Point defects in crystals that contain cadmium and their substitution energy, distance to the site's neighbours, maximum gap near the Fermi level and change in volume per atom

The table below lists the substitution energy, distance to the site's neighbours, maximum gap near the Fermi level and change in volume per atom of 12 point defects in crystals that contain cadmium, calculated with PBEsol in the unnamed code.

| crystal | crystal structure | defect | substitution energy (eV) | mean distance to neighbours (Å) | max. gap near the Fermi level (eV) | change in volume (%) |
|---|---|---|---|---|---|---|
| CdSiAs2 | I-42d | Ga-doped, cell of 40 atoms | 0.600 | 2.52 | 0.45 | -0.076 |
| BaCd2P2 | P-3m1 | S-doped, cell of 30 atoms | -0.415 | 2.78 | 0.60 | 0.536 |
| MgCd3Te4 | R3m | Ga-doped, cell of 32 atoms | 0.932 | 2.76 | 0.56 | 0.039 |
| CdS | R3m | Au-doped, −0.75% biaxial strain in the (111) plane, cell of 32 atoms | 2.343 | 2.45 | 0.65 | -0.491 |
| Cd8Se3S5 | P3m1 | Cl-doped, cell of 48 atoms | 0.400 | 2.77 | 0.51 | 1.214 |
| CdSiP2 | I-42d | N-doped, cell of 32 atoms | -0.017 | 2.10 | 1.01 | -3.375 |
| Cd3SeS2 | Cm | Te-doped, cell of 36 atoms | 0.565 | 2.76 | 0.72 | 1.121 |
| Ga4CdO7 | C2/c | Hg-doped, cell of 24 atoms | 5.834 | 2.17 | 1.36 | 2.020 |
| CdCN2 | R-3m | Al-doped, cell of 64 atoms | 2.458 | 1.72 | 1.81 | 1.418 |
| Zn2CdTe3 | P6_3mc | Cu-doped, cell of 36 atoms | 1.111 | 2.57 | 0.70 | -1.051 |
| BeCdGe2P4 | I-4 | Ag-doped, cell of 40 atoms | 0.937 | 2.40 | 0.79 | -0.697 |
| Mg2Cd3Se5 | I-4m2 | Bi-doped, cell of 50 atoms | 2.724 | 2.82 | 0.59 | 1.155 |

Where the maximum gap near the Fermi level is larger, the distance to the site's neighbours is usually smaller. One pair that goes against it is S-doped BaCd2P2 (maximum gap near the Fermi level 0.60 eV, distance to the site's neighbours 2.78 Å) and Ga-doped CdSiAs2 (maximum gap near the Fermi level 0.45 eV, distance to the site's neighbours 2.52 Å). S-doped BaCd2P2 has the larger maximum gap near the Fermi level, yet its distance to the site's neighbours is larger. Take one more pair, Te-doped Cd3SeS2 and Au-doped CdS. The maximum gap near the Fermi level is 0.72 eV for Te-doped Cd3SeS2 and 0.65 eV for Au-doped CdS, so Te-doped Cd3SeS2 has the larger maximum gap near the Fermi level. Still, the distance to the site's neighbours of Te-doped Cd3SeS2 (2.76 Å) is larger than that of Au-doped CdS (2.45 Å). The defects are neutral, and their energies are for atoms exchanged with the pure elements.